Using Quantum ESPRESSO 7.5 and PBE, we calculated the volume per atom, formation energy and density for 7 crystals of space group P6_322, and the table shows the results. The mean atomic mass is simply worked out from the formula, not calculated like the other properties.

```
crystal  volume per atom (Å³)  formation energy (eV/atom)  mean atomic mass (u)  density (g/cm³)
Cu5Mo                    12.7                       0.285                 68.95            9.044
Cu5W                     12.7                       0.332                 83.60           10.950
NbCu5                    13.1                       0.157                 68.44            8.690
Zr3O                     18.0                      -1.394                 72.42            6.667
Zr3C                     19.1                      -0.417                 71.42            6.223
Zr3S                     21.8                      -0.771                 76.43            5.833
Zr3Se                    23.6                      -0.417                 88.16            6.213
```

There is a clear tendency here for a higher density to come with a smaller volume per atom. Zr3Se and Zr3S go against this trend. Zr3Se has the higher density (6.213 g/cm³ against 5.833 g/cm³), yet its volume per atom is larger, at 23.6 Å³ against 21.8 Å³. The larger volume per atom of Zr3Se would, on its own, make it lighter for its size than Zr3S. What turns this around is the mean atomic mass, 88.16 u for Zr3Se and 76.43 u for Zr3S. Density is that mass divided by the volume per atom, so Zr3Se ends up the denser of the two. The series Zr3O 18.0 Å³, Zr3S 21.8 Å³, Zr3Se 23.6 Å³ changes just one element, moving down a group, and the volume per atom increases at every step. Take Zr3C and Zr3Se. Their densities are almost equal, at 6.223 g/cm³ and 6.213 g/cm³, while their volumes per atom, at 19.1 Å³ and 23.6 Å³, are clearly different.